# Results for germanium vacancies in crystals that contain germanium: maximum shift of a host atom and defect formation energy

The table below lists the maximum shift of a host atom and defect formation energy of 11 germanium vacancies in crystals that contain germanium, all calculated with PET-MAD-S 1.6 in UPET 0.3.1.

```
crystal     crystal structure                                                defect  max. shift of a host atom (Å)  defect formation energy (eV)
Ge4Se7S                    C2           Ge vacancy (next to 4 Se), cell of 35 atoms                          0.992                         2.650
SiGe2C                  P-4m2                          Ge vacancy, cell of 31 atoms                          0.536                         1.680
Si6GeSn                 P-42m                          Ge vacancy, cell of 31 atoms                          0.534                         2.939
Si3Ge2C                 I-4m2                          Ge vacancy, cell of 29 atoms                          0.527                         1.016
Si5Ge                    Imm2                          Ge vacancy, cell of 29 atoms                          0.496                         4.017
Si4Ge3Sn3                 R3m  Ge vacancy (next to 1 Ge and 3 Sn), cell of 29 atoms                          0.475                         1.565
Si4Ge2SnC3               P3m1            Ge vacancy (4-fold site), cell of 29 atoms                          0.442                         0.583
Si4Ge                      Cm            Ge vacancy (site 2 of 2), cell of 29 atoms                          0.422                         4.003
Si5Ge3                   Amm2            Ge vacancy (site 1 of 2), cell of 31 atoms                          0.352                         3.835
SiGe9                     R3m            Ge vacancy (site 1 of 9), cell of 29 atoms                          0.340                         2.740
Si4GeC3                 P-43m                          Ge vacancy, cell of 31 atoms                          0.166                         1.473
```

The maximum shift of a host atom was largest for the Ge vacancy in Ge4Se7S (0.992 Å) and smallest for the Ge vacancy in Si4GeC3 (0.166 Å). In this table, knowing the maximum shift of a host atom of a crystal said little about its defect formation energy. The Ge vacancy in Si6GeSn and the Ge vacancy in Si3Ge2C had nearly the same maximum shift of a host atom (0.534 Å and 0.527 Å) but clearly different values of defect formation energy (2.939 eV and 1.016 eV).

All defects were treated as neutral, and the energies refer to atoms exchanged with the pure elements.